Calculated gap between filled and empty levels, outward shift of the neighbours and maximum shift of a host atom for point defects in crystals that contain tellurium

The table lists 7 point defects in crystals that contain tellurium with their gap between filled and empty levels, outward shift of the neighbours and maximum shift of a host atom, calculated with PBE in VASP.

```
crystal     crystal structure                                                       defect  gap between filled and empty levels (eV)  mean outward shift of neighbours (Å)  max. shift of a host atom (Å)
ZnCdTe2                  P3m1                                 Cd vacancy, cell of 35 atoms                                     0.000                                -0.279                          0.319
Cd4TeSe2S                P3m1         Cd vacancy (next to 3 Se and 1 Te), cell of 31 atoms                                     0.000                                -0.190                          0.281
HgZnTe2                 P-4m2                                 Zn vacancy, cell of 31 atoms                                     0.000                                -0.148                          0.161
BiSbTe2Se                   –  Se vacancy (next to 1 Bi and 2 Sb), sheet, cell of 19 atoms                                     0.279                                 0.004                          0.112
Pb2TeSe                  R-3m                          Te-on-Se antisite, cell of 32 atoms                                     0.580                                 0.091                          0.101
MgZnCd2Te4                I-4                          Cd-on-Zn antisite, cell of 32 atoms                                     1.115                                 0.146                          0.148
HfTeSe                      –                          Hf vacancy, sheet, cell of 35 atoms                                     0.035                                 0.231                          0.413
```

Comparing any two crystals, the one with the larger outward shift of the neighbours usually has the larger gap between filled and empty levels too. For the Hf vacancy in HfTeSe and the Te-on-Se antisite in Pb2TeSe, the outward shift of the neighbours is 0.231 Å and 0.091 Å, and the gap between filled and empty levels is 0.035 eV and 0.580 eV. Here the crystal with the larger outward shift of the neighbours has the smaller gap between filled and empty levels, against the tendency.